Computed elastic constant C33, elastic constant C11, Young's modulus and transverse speed of sound for crystals of three elements

Each row of the table is one of 11 crystals of three elements, and the columns give the elastic constant C33, elastic constant C11, Young's modulus and transverse speed of sound. These values were obtained by calculation with MACE-MPA-0 in MACE.

\begin{tabular}{lrrrr}
\hline
crystal & C33 (GPa) & C11 (GPa) & Young's modulus (GPa) & transverse speed of sound (km/s) \\
\hline
Cr4BC (I422) & 539 & 663 & 520.1 & 5.4 \\
Ti4AlN5 (R-3m) & 472 & 414 & 369.6 & 5.4 \\
Al3InO6 (R3) & 339 & 383 & 277.2 & 4.7 \\
HfTaC (P3m1) & 312 & 359 & 198.2 & 2.3 \\
Y2ScN3 (P-3m1) & 369 & 347 & 318.1 & 5.0 \\
MnFe2Co (R-3m) & 317 & 257 & 127.7 & 2.4 \\
YInO3 (R3c) & 187 & 245 & 152.2 & 3.1 \\
ZnFeCo2 (P4/mmm) & 217 & 244 & 218.7 & 3.2 \\
CsPt2S3 (R-3m) & 47 & 77 & 41.0 & 1.6 \\
GaInTe2 (P4/mmm) & 82 & 67 & 50.0 & 1.7 \\
SrMnSn2 (I4/mmm) & 38 & 59 & 39.5 & 1.7 \\
\hline
\end{tabular}

A crystal with a higher Young's modulus will, more often than not, also have a higher transverse speed of sound. Not every pair follows this rule. HfTaC has a higher Young's modulus than MnFe2Co (198.2 GPa against 127.7 GPa), yet its transverse speed of sound is lower: 2.3 km/s against 2.4 km/s.